The table below gives calculated values of the minimum direct gap, density and mean nearest-neighbour distance for 9 crystals of space group R-3m. All calculations used PBE as implemented in SIESTA.

```
crystal	minimum direct gap (eV)	density (g/cm³)	mean nearest-neighbour distance (Å)
CsYF4	7.1	4.3	2.3729
Li4BrCl3	5.0	2.4	2.6222
SrCa3O4	3.8	3.8	2.4519
MgGeN2	2.4	5.2	2.1191
CaHgI2F2	2.2	4.2	2.3678
Sc3AlN4	1.5	4.2	2.1980
NaBiTe2	1.3	6.0	3.2142
NaCu3O2	1.2	4.5	1.9143
CdSnS2	0.8	5.3	2.8193
```

Among the crystals listed, the largest mean nearest-neighbour distance is found for NaBiTe2, at 3.2142 Å, while NaCu3O2 has the smallest, at 1.9143 Å. In the present data, mean nearest-neighbour distance and density vary largely independently of each other.

Slightly larger volumes than measured are usual for PBE, and the densities are accordingly slightly too low.